## Films with (111) faces, with density of states near the Fermi level and work function

Each of the 8 films with (111) faces in this table has its density of states near the Fermi level and work function given, calculated with PBEsol in GPAW 26.7.0. All structures were first relaxed with PBE. The calculations here then started from them.

| crystal | crystal structure | film | DOS within 0.2 eV of the Fermi level (states/eV per atom) | work function (eV) |
|---|---|---|---|---|
| Ag(111) | fcc | 9.6 Å | 0.312 | 4.6 |
| Au(111) | fcc | 12.0 Å | 0.309 | 5.3 |
| Zr9AlCd2(111) | – | 8 Å, Cd at the surface | 1.452 | 4.1 |
| AuBi2(111) | fluorite | 12.3 Å | 0.593 | 4.1 |
| LaScPt6(111) | – | 9 Å, La at the surface | 0.894 | 3.1 |
| TiH2(111) | fluorite | 23.0 Å | 0.649 | 4.2 |
| Ta(111) | – | 10 Å, Ta at the surface | 1.245 | 3.9 |
| NiSi2(111) | fluorite | 6.3 Å | 0.443 | 4.6 |

The density of states near the Fermi level ranges from 0.309 states/eV per atom for Au(111) up to 1.452 states/eV per atom for Zr9AlCd2(111). Crystals with a higher density of states near the Fermi level mostly have a smaller work function. LaScPt6(111) and Zr9AlCd2(111) are one counterexample. The density of states near the Fermi level of Zr9AlCd2(111) (1.452 states/eV per atom) is higher than that of LaScPt6(111) (0.894 states/eV per atom), but the work function of Zr9AlCd2(111) (4.1 eV) is larger than that of LaScPt6(111) (3.1 eV).